Here we list 6 single layers together with their in-plane Young's modulus and band gap. The values are results of PBE calculations that we run in VASP.

| crystal | in-plane Young's modulus (N/m) | band gap (eV) |
|---|---|---|
| Nb2SeS3 | 87.54 | 0.000 |
| CdO | 82.51 | 0.000 |
| SnBiSbSe4 | 80.97 | 0.540 |
| NbMoTe4 | 55.01 | 0.000 |
| ZnCdI4 | 19.41 | 2.221 |
| SnCl2 | 16.18 | 2.387 |

Most crystals that have a larger band gap show a lower in-plane Young's modulus. One departure is seen for SnBiSbSe4, whose band gap of 0.540 eV is larger than the 0.000 eV of NbMoTe4, while its in-plane Young's modulus of 80.97 N/m is higher than the 55.01 N/m of NbMoTe4.